Crystals that contain oxygen: band gaps

In this section we compare 9 crystals that contain oxygen. With PW91 in SIESTA, we calculate their band gaps, which the table lists. We first relax all structures with PBEsol and then carry out the calculations on them. The mean atomic mass does not come from the calculations. It follows directly from the chemical formula.

```
crystal           structure  mean atomic mass (u)  band gap (eV)
Al2O3                  R-3c                    20           6.23
Mg4SiGeO8              P3m1                    23           3.98
Mg3ZnO4               Pm-3m                    25           2.42
CrO2               P4_2/mnm                    28           0.00
ZrTiO4                 C2/m                    34           2.71
LaYAl2O6             P4/mmm                    38           3.18
LaCoO3     cubic perovskite                    49           0.00
BaZr3O6              P4/mmm                    51           0.00
La2CdGeO6            P4/mmm                    56           0.00
```

The band gap and the mean atomic mass mostly move in opposite directions: a larger band gap usually comes with a lower mean atomic mass. Compared with Mg3ZnO4, LaYAl2O6 goes against the trend. It has a larger band gap, 3.18 eV instead of 2.42 eV, and still its mean atomic mass of 38 u is higher than the 25 u of Mg3ZnO4.